Films with (0001) faces that contain tin: ionisation energy and electron affinity

For 9 films with (0001) faces that contain tin I have computed the ionisation energy and electron affinity with PBEsol, using VASP. The results are collected in the table below.

```json
[
  {"crystal": "SnO2(0001)", "crystal structure": "P3_121", "film": "8.3 Å", "ionisation energy (eV)": 7.4, "electron affinity (eV)": 5.64},
  {"crystal": "ZnSnO3(0001)", "crystal structure": "R-3", "film": "14.0 Å", "ionisation energy (eV)": 6.9, "electron affinity (eV)": 5.07},
  {"crystal": "CdSnO3(0001)", "crystal structure": "R-3", "film": "10.0 Å", "ionisation energy (eV)": 6.5, "electron affinity (eV)": 4.77},
  {"crystal": "MgSnO3(0001)", "crystal structure": "R-3", "film": "18.8 Å", "ionisation energy (eV)": 6.2, "electron affinity (eV)": 3.31},
  {"crystal": "MgTi2SnO6(0001)", "crystal structure": "–", "film": "9 Å, Sn at the surface", "ionisation energy (eV)": 5.8, "electron affinity (eV)": 3.00},
  {"crystal": "Sn3N4(0001)", "crystal structure": "P6_3/m", "film": "6.9 Å", "ionisation energy (eV)": 5.3, "electron affinity (eV)": 5.07},
  {"crystal": "GeSn(0001)", "crystal structure": "R-3m", "film": "7.1 Å, H-capped", "ionisation energy (eV)": 4.6, "electron affinity (eV)": 4.47},
  {"crystal": "Sn(0001)", "crystal structure": "P6_3/mmc", "film": "15.2 Å, H-capped", "ionisation energy (eV)": 4.4, "electron affinity (eV)": 4.39},
  {"crystal": "RbSn3(0001)", "crystal structure": "P6_3/mmc", "film": "5.4 Å", "ionisation energy (eV)": 3.5, "electron affinity (eV)": 2.96}
]
```

There is a tendency, though not a strict one, for the ionisation energy to increase with the electron affinity. I note an exception in Sn3N4(0001) and MgSnO3(0001). Although Sn3N4(0001) has a larger electron affinity (5.07 eV) than MgSnO3(0001) (3.31 eV), its ionisation energy of 5.3 eV is lower than the 6.2 eV found for MgSnO3(0001). I find MgTi2SnO6(0001) and RbSn3(0001) almost equal in electron affinity (3.00 eV and 2.96 eV), yet far apart in ionisation energy (5.8 eV and 3.5 eV). The mean ionisation energy is 6.6 eV for the 5 crystals that contain oxygen and 4.5 eV for all the others.